# Computed density of states near the Fermi level and work function for a set of films with (001) faces

The 10 films with (001) faces considered here were each calculated with PBE+SOC, using GPAW, and their density of states near the Fermi level and work function are collected in the table. The crystal structures used in these calculations had previously been relaxed with PBE.

\begin{tabular}{lrrrr}
\hline
crystal & crystal structure & film & DOS within 0.2 eV of the Fermi level (states/eV per atom) & work function (eV) \\
\hline
YS(001) & rock salt & 11.1 Å & 0.519 & 2.4 \\
LaSe(001) & rock salt & 15.3 Å & 0.529 & 2.5 \\
LaTe(001) & rock salt & 9.7 Å & 0.626 & 2.7 \\
LaAs(001) & rock salt & 6.2 Å & 0.054 & 3.5 \\
HfSi(001) & Pnma & 7.9 Å & 0.763 & 4.0 \\
Co2PtIrSi4(001) & – & 9 Å, Pt at the surface & 0.425 & 4.7 \\
Ta2Au5(001) & – & 12 Å, Ta at the surface & 1.214 & 4.8 \\
Au(001) & – & 12 Å, Au at the surface & 0.310 & 4.8 \\
TaB(001) & rock salt & 11.5 Å & 0.235 & 4.9 \\
PtRh2(001) & – & 12 Å, Pt at the surface & 1.591 & 5.5 \\
\hline
\end{tabular}

Of all entries, PtRh2(001) has the highest density of states near the Fermi level and LaAs(001) the lowest density of states near the Fermi level, at 1.591 states/eV per atom and 0.054 states/eV per atom respectively. No consistent tendency in the density of states near the Fermi level can be read from the work function for this set of crystals.